Worked example: maximum atomic spin moment and maximum gap near the Fermi level of point defects in crystals that contain germanium

The table below lists the maximum atomic spin moment and maximum gap near the Fermi level of 14 point defects in crystals that contain germanium. All values were calculated with SCAN in VASP. The structures were not relaxed in these calculations. They had already been relaxed with PBE.

| crystal | crystal structure | defect | max. spin moment of an atom (μB) | max. gap near the Fermi level (eV) |
|---|---|---|---|---|
| Ge3N4 | I-43d | N interstitial, cell of 29 atoms | 0.4 | 0.7 |
| HfGeSn2N4 | Cm | V-doped, cell of 32 atoms | 0.9 | 0.8 |
| GeO2 | P4_2/mnm | Ge vacancy, −2% biaxial strain in the (001) plane, cell of 23 atoms | 0.5 | 1.1 |
| GeSnO4 | P2_1/c | 25% In | 0.2 | 1.2 |
| Mg2GeSnO6 | R3 | Bi-doped, cell of 40 atoms | 0.2 | 1.6 |
| Si3Ge3N8 | Pm | Si vacancy (site 2 of 3), cell of 27 atoms | 0.7 | 1.6 |
| SiGeO4 | C222_1 | N-doped, cell of 24 atoms | 0.6 | 2.3 |
| Li2CdGeO4 | C222_1 | Cd vacancy, cell of 31 atoms | 0.5 | 2.3 |
| Si2GeN4 | P2_1/m | Si vacancy (site 1 of 2), cell of 27 atoms | 0.8 | 2.3 |
| Mg2GeO4 | P-3m1 | N-doped, cell of 28 atoms | 0.5 | 2.7 |
| HfTiGe2O8 | I-4m2 | Ga-doped, cell of 24 atoms | 0.1 | 3.1 |
| Zr3GeO8 | I-42m | Zr vacancy (4-fold site), cell of 23 atoms | 0.7 | 3.3 |
| GeSnP4O14 | P1 | 25% Si | 0.3 | 4.3 |
| Si2GeO6 | C2 | 25% Al | 0.2 | 4.4 |

The largest maximum gap near the Fermi level in the table is found for Si2GeO6 with 25% Al (4.4 eV), and the smallest maximum gap near the Fermi level for the N interstitial in Ge3N4 (0.7 eV). No clear relation between maximum atomic spin moment and maximum gap near the Fermi level can be seen in this table. When the mean maximum gap near the Fermi level is taken separately, 2.6 eV is obtained for the 10 crystals that contain oxygen and 1.4 eV for the others.